## Crystals of space group Cc: minimum optical phonon frequency and lattice parameter a

For 8 crystals of space group Cc, the table gives the minimum optical phonon frequency and lattice parameter a as calculated with PBE in GPAW 26.7.0. The mean atomic mass is not a result of the calculations. It follows directly from the formula.

| crystal | mean atomic mass (u) | min. optical phonon at Γ (cm⁻¹) | a (Å) |
|---|---|---|---|
| GaCuAsCl | 60.9 | 54 | 8.51 |
| GeSeS | 61.2 | 58 | 8.36 |
| InCuSeS | 72.3 | 61 | 8.09 |
| ZnSnAsP | 72.5 | 69 | 8.22 |
| BaSeS | 82.8 | 52 | 9.52 |
| GaCuTeSe | 85.0 | 59 | 8.33 |
| BaSbCl | 98.2 | 24 | 9.81 |
| BaPI | 98.4 | 34 | 10.17 |

A larger lattice parameter a mostly goes with a lower minimum optical phonon frequency in this table. Against this tendency, ZnSnAsP has a larger lattice parameter a than InCuSeS (8.22 Å against 8.09 Å) and still a higher minimum optical phonon frequency (69 cm⁻¹ against 61 cm⁻¹). For the minimum optical phonon frequency, the extremes are ZnSnAsP at 69 cm⁻¹ and BaSbCl at 24 cm⁻¹.